**Table of band gap and volume per atom for crystals that contain sodium**

Listed below are the band gap and volume per atom of 10 crystals that contain sodium, each computed at the PBE level with the unnamed plane-wave code.

| crystal | band gap (eV) | volume per atom (Å³) |
|---|---|---|
| NaLiMgMn3O8 (R3m) | 1.12 | 10.751 |
| NaTaO3 (R3c) | 2.87 | 12.213 |
| NaHf2HO5 (Cm) | 2.98 | 13.024 |
| Na6AgAuO4 (Cmmm) | 1.73 | 18.616 |
| NaLi2Cu3Cl6 (P31m) | 1.27 | 21.550 |
| NaScInHg (P4/nmm) | 0.00 | 23.228 |
| NaAg4Sb2 (R-3m) | 0.00 | 23.348 |
| Na4CaTe2Cl2 (I4/mmm) | 1.11 | 28.646 |
| NaSrInHg (P4/nmm) | 0.00 | 30.216 |
| KNaInHg (P4/nmm) | 0.00 | 32.671 |

The volume per atom tended to be smaller where the band gap was larger, with some exceptions. Compared with NaLiMgMn3O8, NaHf2HO5 had a larger band gap (2.98 eV against 1.12 eV) but a larger volume per atom (13.024 Å³ against 10.751 Å³), contrary to the trend. Na4CaTe2Cl2 and NaScInHg were also an exception: Na4CaTe2Cl2 had the larger band gap (1.11 eV against 0.00 eV), yet its volume per atom was larger than that of NaScInHg (28.646 Å³ against 23.228 Å³). The 4 crystals that contain oxygen had a mean volume per atom of 13.651 Å³, compared with 26.610 Å³ for the remainder.